The minimum direct gap, electron affinity and ionisation energy of 13 films that contain tellurium are listed below. They were computed with GPAW, using HSE06@PBE. All structures had first been relaxed with PBE.

| crystal | crystal structure | film | minimum direct gap (eV) | electron affinity (eV) | ionisation energy (eV) |
|---|---|---|---|---|---|
| HgTe(10-10) | P3_121 | 6.8 Å | 1.3 | 3.97 | 5.2 |
| Ge2SnTeSe2(11-20) | P3m1 | 4.2 Å | 1.7 | 3.74 | 5.3 |
| ZnCd2Te3(11-20) | P3m1 | 9.1 Å | 2.1 | 3.64 | 5.8 |
| SnPbTeSe(11-20) | R3m | 8.9 Å | 1.3 | 3.63 | 4.9 |
| CdTe(10-10) | wurtzite | 4.0 Å | 2.4 | 3.46 | 5.8 |
| Zn4TeSeS2(010) | Cm | 8.1 Å | 3.0 | 3.43 | 6.4 |
| ZnCd3Te2Se2(010) | Cm | 4.4 Å | 2.7 | 3.39 | 6.1 |
| ZnCdTeSe(11-20) | R3m | 4.4 Å | 2.8 | 3.33 | 6.1 |
| SnPbTeS(11-20) | R3m | 4.4 Å | 1.9 | 3.31 | 5.1 |
| ZnCd4Te5(100) | Imm2 | 4.6 Å | 2.7 | 3.18 | 5.9 |
| Pb3TeSeS(010) | Imm2 | 6.3 Å | 1.7 | 3.04 | 4.8 |
| Mg2ZnTe2S(11-20) | P3m1 | 4.3 Å | 3.3 | 3.00 | 6.3 |
| BeTe(11-20) | wurtzite | 8.0 Å | 3.2 | 2.78 | 5.9 |

- The minimum direct gap averages 1.6 eV over the 3 crystals that contain lead. Over the rest it averages 2.5 eV.
- The ionisation energy and the minimum direct gap tend to rise together. Where the ionisation energy is higher, the minimum direct gap is mostly larger too.
- HgTe(10-10) does not fit the pattern when set beside Pb3TeSeS(010). Its ionisation energy is higher (5.2 eV against 4.8 eV). Its minimum direct gap is smaller (1.3 eV against 1.7 eV).